Comparing crystals of space group P2_1/m by density of states near the Fermi level and density

The table below lists the density of states near the Fermi level and density of 8 crystals of space group P2_1/m, all calculated with LDA in CP2K 2026.2.

| crystal | DOS within 0.2 eV of the Fermi level (states/eV per atom) | density (g/cm³) |
|---|---|---|
| Ge3Sn | 0.10 | 5.707 |
| Al2Cu | 0.28 | 4.726 |
| Ni2SiGe | 0.28 | 7.500 |
| ZrTiSi2 | 0.29 | 5.189 |
| BiP2 | 0.31 | 6.860 |
| ZrTe3 | 0.35 | 7.003 |
| SbP2 | 0.39 | 5.085 |
| Al2Ni | 0.44 | 4.901 |

Of all crystals in the table, Ni2SiGe has the highest density (7.500 g/cm³) and Al2Cu the lowest density (4.726 g/cm³). Sorting by density does not bring the density of states near the Fermi level into any recognisable order.